### Calculated maximum zone-centre phonon frequency without LO shift, minimum optical phonon frequency and formation energy of crystals that contain copper

I calculated maximum zone-centre phonon frequency without LO shift, minimum optical phonon frequency and formation energy for 9 crystals that contain copper with MACE-MPA-0, using MACE. The results are collected in the table below.

<table>
<tr><th>crystal</th><th>structure</th><th>max. phonon at Γ, no LO shift (cm⁻¹)</th><th>min. optical phonon at Γ (cm⁻¹)</th><th>formation energy (eV/atom)</th></tr>
<tr><td>NiCuAg4Sb2</td><td>Pmm2</td><td>156.4</td><td>18</td><td>0.09</td></tr>
<tr><td>InCu3Ag2Sn2</td><td>Pm</td><td>173.9</td><td>35</td><td>0.07</td></tr>
<tr><td>InCuAsCl</td><td>R3m</td><td>222.7</td><td>-79</td><td>-0.28</td></tr>
<tr><td>AlCu2Au</td><td>Heusler</td><td>230.6</td><td>144</td><td>-0.17</td></tr>
<tr><td>Al5Cu</td><td>P2/m</td><td>300.1</td><td>70</td><td>-0.02</td></tr>
<tr><td>Al4Cu</td><td>Ccce</td><td>313.6</td><td>60</td><td>0.01</td></tr>
<tr><td>Lu2CuS4</td><td>I4/mmm</td><td>453.6</td><td>-164</td><td>-1.16</td></tr>
<tr><td>GaIn3Cu4O8</td><td>P2/m</td><td>649.5</td><td>35</td><td>-1.30</td></tr>
<tr><td>Cu4SiCO6</td><td>C2</td><td>1461.8</td><td>56</td><td>-1.16</td></tr>
</table>

Of all the crystals, NiCuAg4Sb2 has the highest formation energy, at 0.09 eV/atom, and GaIn3Cu4O8 has the lowest, at -1.30 eV/atom. Sorting by formation energy shows a tendency: the crystals with a higher formation energy mostly have a lower maximum zone-centre phonon frequency without LO shift. An exception is Al4Cu: its formation energy (0.01 eV/atom) is higher than that of InCuAsCl (-0.28 eV/atom), yet its maximum zone-centre phonon frequency without LO shift (313.6 cm⁻¹) is higher than that of InCuAsCl (222.7 cm⁻¹). I record imaginary phonon frequencies in the table with a negative sign. Such a frequency means that the structure, as given, is not stable.